With rev-vdW-DF2 in VASP, we calculate the volumes per atom of 6 crystals of space group Cmcm that contain selenium and list them below. The formula gives the mean atomic mass directly, independent of the calculations.

| crystal | volume per atom (Å³) | mean atomic mass (u) |
|---|---|---|
| MnSeO4 | 13.094 | 32.98 |
| SnSe | 26.780 | 98.84 |
| GeSe | 22.961 | 75.80 |
| Ti2TeSeC | 21.184 | 62.86 |
| CuBiSeCl2 | 23.052 | 84.48 |
| PbSe | 28.696 | 143.09 |

We find the largest volume per atom for PbSe, at 28.696 Å³, and the smallest volume per atom for MnSeO4, at 13.094 Å³. The crystals fall into the same sequence by mean atomic mass as by volume per atom, with no exception. Each step down the group raises the volume per atom: GeSe 22.961 Å³, SnSe 26.780 Å³, PbSe 28.696 Å³.